Worked example: density of states near the Fermi level and change in volume per atom for point defects in crystals that contain nitrogen

We consider 13 point defects in crystals that contain nitrogen. For each of them, density of states near the Fermi level and change in volume per atom were calculated with PBEsol, using Quantum ESPRESSO 7.5.

```
crystal  crystal structure                      defect  DOS within 0.4 eV of the Fermi level (states/eV per atom)  change in volume (%)
Zr3CN2               P-3m1  Cl-doped, cell of 24 atoms                                                      0.295                  3.70
TiNbN2                P3m1                       25% C                                                      0.657                  2.68
ZrHfN2               P-6m2  Pb-doped, cell of 36 atoms                                                      0.261                  2.37
Nb2N                 P-31m                     16.7% B                                                      0.402                  1.97
Nb2CN                P-6m2                    5.56% Sb                                                      0.474                  1.60
Ti2CN                 R-3m   F-doped, cell of 28 atoms                                                      0.326                  1.47
ZrNbCN                 R3m                       25% B                                                      0.332                  1.22
Nb2PN             P6_3/mmc                    12.5% Se                                                      0.526                  1.11
WMoN2                 P3m1                      25% Ta                                                      0.337                  1.00
ZrTiNO                 R3m                    14.3% Nb                                                      0.390                  0.69
HfTiN2               P-3m1                     5.56% C                                                      0.387                  0.55
MoN               P6_3/mmc                       25% W                                                      0.384                  0.53
TaVWN3                 P-6                    16.7% Nb                                                      0.557                  0.01
```

Plotting the change in volume per atom against the density of states near the Fermi level would give a scattered picture. In this table the two show no clear connection. We now average the density of states near the Fermi level over two groups. For the 4 crystals that contain zirconium, the mean is 0.320 states/eV per atom. For all others it is 0.450 states/eV per atom.